Table of distance to the site's neighbours, maximum gap near the Fermi level and change in volume per atom for point defects in crystals that contain mercury

The table below gives distance to the site's neighbours, maximum gap near the Fermi level and change in volume per atom for 10 point defects in crystals that contain mercury, all calculated with PBE+D3(BJ) using VASP 6.6.1.

| crystal | crystal structure | defect | mean distance to neighbours (Å) | max. gap near the Fermi level (eV) | change in volume (%) |
|---|---|---|---|---|---|
| HgO | P3_221 | Cl-doped, −0.75% biaxial strain in the (0001) plane, cell of 24 atoms | 2.5349 | 0.56 | 2.0 |
| Hg3TeS2 | C2 | Br-doped, cell of 24 atoms | 2.8296 | 0.36 | 1.2 |
| CdHgBr4 | P-4m2 | Te-doped, +0.75% biaxial strain in the (001) plane, cell of 24 atoms | 2.7065 | 0.72 | 0.3 |
| HgIBr | P-4m2 | 25% Te | 2.7212 | 0.53 | −0.2 |
| Hg3AsSe4I | P6_3mc | P-doped, cell of 36 atoms | 2.4310 | 0.73 | −0.8 |
| Hg2SiO4 | Fddd | Al-doped, cell of 28 atoms | 1.7800 | 1.13 | −0.9 |
| Hg3SeS2 | C2 | P-doped, cell of 24 atoms | 2.4320 | 0.66 | −1.7 |
| CdHgI2Br2 | P-4m2 | S-doped, cell of 24 atoms | 2.4916 | 0.93 | −2.4 |
| HgS | P3_221 | In-doped, cell of 24 atoms | 2.5946 | 0.34 | −3.4 |
| CdHgI4 | P-4m2 | 25% Te | 2.8169 | 0.58 | −5.8 |

Of all entries, Al-doped Hg2SiO4 has the largest maximum gap near the Fermi level, at 1.13 eV, and In-doped HgS has the smallest, at 0.34 eV. I see a general tendency for a larger maximum gap near the Fermi level to go with a smaller distance to the site's neighbours.

One case against the trend: for CdHgI4 with 25% Te the maximum gap near the Fermi level is 0.58 eV and the distance to the site's neighbours is 2.8169 Å, for In-doped HgS the maximum gap near the Fermi level is 0.34 eV and the distance to the site's neighbours is 2.5946 Å. The larger maximum gap near the Fermi level here comes with the larger distance to the site's neighbours. For the crystals that contain sulfur, 3 in all, the maximum gap near the Fermi level averages 0.45 eV. For the remaining ones it averages 0.74 eV.